The following table collects the calculated gap between filled and empty levels and defect formation energy of 13 point defects in crystals that contain sulfur. The calculations were carried out in CP2K 2026.2 at the PBE+D3(BJ) level.

```
crystal     crystal structure                                                                   defect  gap between filled and empty levels (eV)  defect formation energy (eV)
ZnCdP2S6                   C2                                              P vacancy, cell of 29 atoms                                     0.316                          2.71
InS                      C2/m  S interstitial, +1% biaxial strain in the (001) plane, cell of 37 atoms                                     0.781                          2.15
Ga8Se5S3                   Cm                                         S interstitial, cell of 33 atoms                                     0.836                          0.24
Sn4Se3S5                   Cm                                S vacancy (site 1 of 4), cell of 23 atoms                                     0.000                          1.78
ZnCd3S4                    Cm                                      Cd-on-Zn antisite, cell of 32 atoms                                     1.202                          0.26
Sb2S3                    R-3m   Sb vacancy, −0.5% biaxial strain in the (0001) plane, cell of 34 atoms                                     0.000                          2.06
Sn2Se3S                  P3m1                                              S vacancy, cell of 23 atoms                                     0.276                          1.45
Bi4Te3S3                 C2/m                               Bi vacancy (site 1 of 2), cell of 29 atoms                                     0.025                          2.46
Ga2SeS                  P-6m2                                       Se-on-S antisite, cell of 72 atoms                                     0.931                          0.35
Ga2In2Se3S               P3m1                     Ga vacancy (next to 1 Ga and 3 Se), cell of 31 atoms                                     0.000                          2.91
SeS2                       C2                                       S-on-Se antisite, cell of 24 atoms                                     1.257                         -0.07
Ga4TeSe2S                P3m1                        Ga-on-Se antisite (site 2 of 2), cell of 32 atoms                                     0.000                          2.82
GaSBr                    Pmmn                                        Br interstitial, cell of 25 atoms                                     0.000                          2.06
```

A larger gap between filled and empty levels goes, as a rule, with a lower defect formation energy. Of the P vacancy in ZnCdP2S6 and the S vacancy in Sn4Se3S5, it is the P vacancy in ZnCdP2S6 that has the larger gap between filled and empty levels (0.316 eV, against 0.000 eV for the S vacancy in Sn4Se3S5). Its defect formation energy, however, is higher: 2.71 eV against 1.78 eV.